### The mean nearest-neighbour distance, electron affinity and band gap of films that contain sodium

For 16 films that contain sodium, the mean nearest-neighbour distance, electron affinity and band gap were calculated with PBEsol in the unnamed code, and the results are collected in the following table.

| crystal | crystal structure | film | mean nearest-neighbour distance (Å) | electron affinity (eV) | band gap (eV) |
|---|---|---|---|---|---|
| KNaSe(110) | half-Heusler | 10.3 Å | 2.9721 | 1.940 | 1.91 |
| NaCdSb(010) | Pnma | 7.1 Å | 2.9414 | 3.707 | 0.44 |
| Na2CeYSe4(010) | C2/m | 4.2 Å | 2.7505 | 3.153 | 0.16 |
| NaMgAs(100) | P4/nmm | 10.9 Å | 2.7165 | 3.463 | 0.77 |
| Na3Ag2Cl5(010) | Immm | 5.5 Å | 2.7014 | 3.060 | 2.26 |
| NaAuSe(11-20) | P6_3/mmc | 6.6 Å | 2.6066 | 3.899 | 1.25 |
| KNa2SbS4(001) | I-42m | 7.8 Å | 2.5777 | 3.864 | 2.35 |
| NaBiS2(11-20) | R-3m | 4.0 Å | 2.5687 | 2.587 | 2.30 |
| Na2Ag3Cl5(010) | C2/m | 7.9 Å | 2.5682 | 3.361 | 1.95 |
| Na2In3AgS6(010) | C2/m | 11.3 Å | 2.5236 | 3.499 | 1.86 |
| NaLi2Sc3N3Cl3(010) | Cm | 10.0 Å | 2.1692 | 2.181 | 2.46 |
| NaBiO3(11-20) | R-3 | 5.6 Å | 2.0881 | 5.601 | 1.02 |
| Na2HfZnO4(010) | C2/m | 6.3 Å | 2.0596 | 2.691 | 2.27 |
| NaTaO3(11-20) | R3c | 8.2 Å | 1.9913 | 3.654 | 2.88 |
| NaAlO2(11-20) | R-3m | 7.2 Å | 1.9618 | 2.026 | 2.85 |
| NaPN2(110) | I-42d | 10.5 Å | 1.8040 | 2.278 | 2.95 |

- A tendency is seen for the mean nearest-neighbour distance to decrease as the band gap increases: crystals with a larger band gap mostly show a smaller mean nearest-neighbour distance.
- Comparison of Na3Ag2Cl5(010) with NaBiO3(11-20) shows a departure from this pattern. The band gap of Na3Ag2Cl5(010) is larger (2.26 eV compared with 1.02 eV), whereas its mean nearest-neighbour distance is larger (2.7014 Å compared with 2.0881 Å).
- For Na3Ag2Cl5(010) and Na2HfZnO4(010) the band gap is practically the same, 2.26 eV against 2.27 eV. The mean nearest-neighbour distance, however, is 2.7014 Å in the one case and 2.0596 Å in the other.